## Calculated change in volume per atom and distance to the site's neighbours of arsenic-doped crystals that contain sulfur

The table lists the change in volume per atom and distance to the site's neighbours of 11 arsenic-doped crystals that contain sulfur. All values were calculated with SevenNet-l3i5 in SevenNet.

\begin{tabular}{lrrrr}
\hline
crystal & crystal structure & defect & change in volume (\%) & mean distance to neighbours (Å) \\
\hline
Mg4TeSeS2 & Imma & As-doped, cell of 32 atoms & 0.8 & 2.86 \\
Cd6SeS5 & P3m1 & As-doped, cell of 48 atoms & 0.2 & 2.59 \\
CsAg3S2 & C2/m & As-doped, cell of 36 atoms & 0.7 & 2.66 \\
Pb2SeS & R-3m & As-doped, cell of 28 atoms & -0.7 & 3.03 \\
Ga2TeS2 & I4\_1md & As-doped, cell of 30 atoms & -0.7 & 2.42 \\
Zn3CdTeS3 & P3m1 & As-doped, cell of 32 atoms & -1.9 & 2.41 \\
Mg4Se3S & Pm & As-doped, cell of 32 atoms & 1.0 & 2.52 \\
Hf2SN2 & P6\_3/mmc & As-doped, cell of 30 atoms & 0.7 & 2.97 \\
SrCu2S2 & I4/mmm & As-doped, cell of 25 atoms & 1.7 & 2.41 \\
Ga2Ag2TeS3 & C2 & As-doped, cell of 32 atoms & 0.7 & 2.47 \\
Cu2PS4 & I-42m & As-doped, cell of 56 atoms & 0.5 & 2.21 \\
\hline
\end{tabular}

The change in volume per atom of As-doped SrCu2S2 is 1.7 %, the largest in the table. The change in volume per atom of As-doped Zn3CdTeS3 is -1.9 %, the smallest. The distance to the site's neighbours does not follow the change in volume per atom in any clear way in this table.